### Calculated maximum atomic spin moment and gap between filled and empty levels of point defects in crystals that contain nitrogen

Listed below are the maximum atomic spin moment and gap between filled and empty levels of 8 point defects in crystals that contain nitrogen. All values were obtained from calculations with LDA in CP2K. All calculations were performed on structures previously relaxed with PBEsol.

| crystal | crystal structure | defect | max. spin moment of an atom (μB) | gap between filled and empty levels (eV) |
|---|---|---|---|---|
| Si3N4 | I-43d | Al-doped, cell of 28 atoms | 0.10 | 0.0 |
| GaInN2 | P-4m2 | In vacancy, −0.5% biaxial strain in the (001) plane, cell of 31 atoms | 0.66 | 0.0 |
| Y2Sc2InN5 | R3m | far pair of Si dopants, cell of 30 atoms | 0.00 | 0.0 |
| SiGeN2O | Cm | 8.33% S | 0.27 | 0.0 |
| ZnSiN2 | P3m1 | Cu interstitial, cell of 37 atoms | 0.30 | 0.2 |
| Ga3InN4 | P3m1 | Fe-doped, cell of 32 atoms | 3.89 | 0.3 |
| ScAlGa2N4 | P-42m | 12.5% C | 0.65 | 0.4 |
| CrH12IN4Cl2 | C2/m | Cl vacancy, cell of 39 atoms | 4.01 | 0.6 |

A larger maximum atomic spin moment tends to go with a larger gap between filled and empty levels in this table. The In vacancy in GaInN2 and the Cu interstitial in ZnSiN2 run against this tendency. Although the In vacancy in GaInN2 has the larger maximum atomic spin moment (0.66 μB, compared with 0.30 μB for the Cu interstitial in ZnSiN2), its gap between filled and empty levels of 0.0 eV is smaller than the 0.2 eV of the Cu interstitial in ZnSiN2. Taken together, the 3 crystals that contain silicon give a mean gap between filled and empty levels of 0.1 eV, the remaining ones a mean of 0.3 eV.